**On the density of states near the Fermi level, change in volume per atom and distance to the site's neighbours of point defects in crystals that contain sulfur**

For 15 point defects in crystals that contain sulfur, the density of states near the Fermi level, change in volume per atom and distance to the site's neighbours were calculated with PBE+D3(BJ) in GPAW 26.7.0, and the results are collected in the following table.

```json
[
  {"crystal": "TaMoSe3S", "crystal structure": "P3m1", "defect": "16.7% P", "DOS within 0.4 eV of the Fermi level (states/eV per atom)": 0.42, "change in volume (%)": -1.7, "mean distance to neighbours (Å)": 2.46},
  {"crystal": "NbWSe2S2", "crystal structure": "P3m1", "defect": "Cr-doped, cell of 24 atoms", "DOS within 0.4 eV of the Fermi level (states/eV per atom)": 0.30, "change in volume (%)": -1.6, "mean distance to neighbours (Å)": 2.42},
  {"crystal": "HfNbS4", "crystal structure": "P-3m1", "defect": "Sc-doped, cell of 24 atoms", "DOS within 0.4 eV of the Fermi level (states/eV per atom)": 0.38, "change in volume (%)": -1.5, "mean distance to neighbours (Å)": 2.52},
  {"crystal": "VMoSe3S", "crystal structure": "P3m1", "defect": "8.33% P, −1% biaxial strain in the (0001) plane", "DOS within 0.4 eV of the Fermi level (states/eV per atom)": 0.47, "change in volume (%)": -1.3, "mean distance to neighbours (Å)": 2.40},
  {"crystal": "NbMoSeS3", "crystal structure": "P3m1", "defect": "P-doped, cell of 24 atoms", "DOS within 0.4 eV of the Fermi level (states/eV per atom)": 0.39, "change in volume (%)": 0.0, "mean distance to neighbours (Å)": 2.43},
  {"crystal": "NbMoSe3S", "crystal structure": "P3m1", "defect": "P-doped, cell of 36 atoms", "DOS within 0.4 eV of the Fermi level (states/eV per atom)": 0.38, "change in volume (%)": 0.0, "mean distance to neighbours (Å)": 2.44},
  {"crystal": "ZrTiSe2S2", "crystal structure": "P-3m1", "defect": "Bi-doped, cell of 24 atoms", "DOS within 0.4 eV of the Fermi level (states/eV per atom)": 0.41, "change in volume (%)": 0.2, "mean distance to neighbours (Å)": 3.07},
  {"crystal": "TaMoS4", "crystal structure": "P-6m2", "defect": "2.78% As", "DOS within 0.4 eV of the Fermi level (states/eV per atom)": 0.32, "change in volume (%)": 0.2, "mean distance to neighbours (Å)": 2.61},
  {"crystal": "Ge5Se3S7", "crystal structure": "P3m1", "defect": "Te-doped, cell of 60 atoms", "DOS within 0.4 eV of the Fermi level (states/eV per atom)": 0.17, "change in volume (%)": 0.6, "mean distance to neighbours (Å)": 2.78},
  {"crystal": "VWS4", "crystal structure": "P-6m2", "defect": "6.25% Br", "DOS within 0.4 eV of the Fermi level (states/eV per atom)": 0.32, "change in volume (%)": 1.5, "mean distance to neighbours (Å)": 2.54},
  {"crystal": "TaMoSeS3", "crystal structure": "P3m1", "defect": "Sc-doped, cell of 24 atoms", "DOS within 0.4 eV of the Fermi level (states/eV per atom)": 0.28, "change in volume (%)": 1.6, "mean distance to neighbours (Å)": 2.52},
  {"crystal": "PtSeS", "crystal structure": "P3m1", "defect": "20% Bi", "DOS within 0.4 eV of the Fermi level (states/eV per atom)": 0.27, "change in volume (%)": 2.5, "mean distance to neighbours (Å)": 2.75},
  {"crystal": "TaS2", "crystal structure": "CdI2 type", "defect": "Br-doped, cell of 27 atoms", "DOS within 0.4 eV of the Fermi level (states/eV per atom)": 0.34, "change in volume (%)": 2.7, "mean distance to neighbours (Å)": 2.72},
  {"crystal": "TaWSe2S2", "crystal structure": "P-6m2", "defect": "Bi-doped, cell of 24 atoms", "DOS within 0.4 eV of the Fermi level (states/eV per atom)": 0.31, "change in volume (%)": 3.3, "mean distance to neighbours (Å)": 2.79},
  {"crystal": "VS2", "crystal structure": "CdI2 type", "defect": "25% Sb", "DOS within 0.4 eV of the Fermi level (states/eV per atom)": 0.68, "change in volume (%)": 9.7, "mean distance to neighbours (Å)": 2.81}
]
```

At one end of the range lies VS2 with 25% Sb, with a change in volume per atom of 9.7 %, and at the other end lies TaMoSe3S with 16.7% P, with a change in volume per atom of -1.7 %. Crystals with a larger distance to the site's neighbours tend to have a larger change in volume per atom as well. The tendency does not hold for Bi-doped ZrTiSe2S2 and Br-doped TaS2. Here Bi-doped ZrTiSe2S2 has the larger distance to the site's neighbours (3.07 Å, against 2.72 Å for Br-doped TaS2), but its change in volume per atom, 0.2 %, is smaller than the 2.7 % found for Br-doped TaS2. The comparison of Bi-doped TaWSe2S2 with VS2 with 25% Sb is instructive. With a distance to the site's neighbours of 2.79 Å and 2.81 Å, respectively, the two are almost alike in this respect, but their changes in volume per atom of 3.3 % and 9.7 % are clearly distinct.